Heat capacity at 300 K and density of states near the Fermi level computed for elemental crystals

The table below lists the heat capacity at 300 K and density of states near the Fermi level of 11 elemental crystals, calculated with LDA in VASP.

| crystal | structure | isobaric heat capacity at 300 K (J/(K·mol of atoms)) | DOS within 0.2 eV of the Fermi level (states/eV per atom) |
|---|---|---|---|
| Y | fcc | 25.6 | 1.356 |
| Y | hcp | 25.7 | 1.944 |
| Rh | fcc | 24.6 | 1.218 |
| Ag | fcc | 25.2 | 0.256 |
| Mn | fcc | 24.5 | 1.418 |
| Cu | fcc | 24.1 | 0.287 |
| Pb | hcp | 26.7 | 0.528 |
| Pb | fcc | 26.4 | 0.480 |
| Au | fcc | 25.6 | 0.280 |
| Tc | fcc | 25.0 | 1.073 |
| Pd | P6_3/mmc | 25.6 | 2.080 |

In the present data, the heat capacity at 300 K gives no reliable indication of the density of states near the Fermi level. Despite a similar heat capacity at 300 K, 25.7 J/(K·mol of atoms) for Y (hcp) and 25.6 J/(K·mol of atoms) for Au, the two crystals differ considerably in density of states near the Fermi level: 1.944 states/eV per atom and 0.280 states/eV per atom.